## Calculated density and volume per atom of crystals of space group P-6m2 that contain oxygen

I computed the density and volume per atom of 6 crystals of space group P-6m2 that contain oxygen at the PBE level with the unnamed plane-wave code, and the table below summarizes the values. I derived the mean atomic mass from the chemical formula, not from the calculations.

```
crystal  density (g/cm³)  volume per atom (Å³)  mean atomic mass (u)
Ti4NO3             5.368                   9.8                 31.68
CdO5               2.916                  18.3                 32.07
Al2PO              3.045                  13.8                 25.23
K2TaO3             4.382                  19.4                 51.19
Zn2SnO             5.186                  21.2                 66.37
Hg2O               9.515                  24.3                139.06
```

Crystals with a higher mean atomic mass tend to have a larger volume per atom as well, although the trend is not without exceptions. For Ti4NO3 and Al2PO, the trend is reversed: Ti4NO3 has the higher mean atomic mass of the two (31.68 u and 25.23 u), but the volume per atom of Ti4NO3 (9.8 Å³) is smaller than that of Al2PO (13.8 Å³).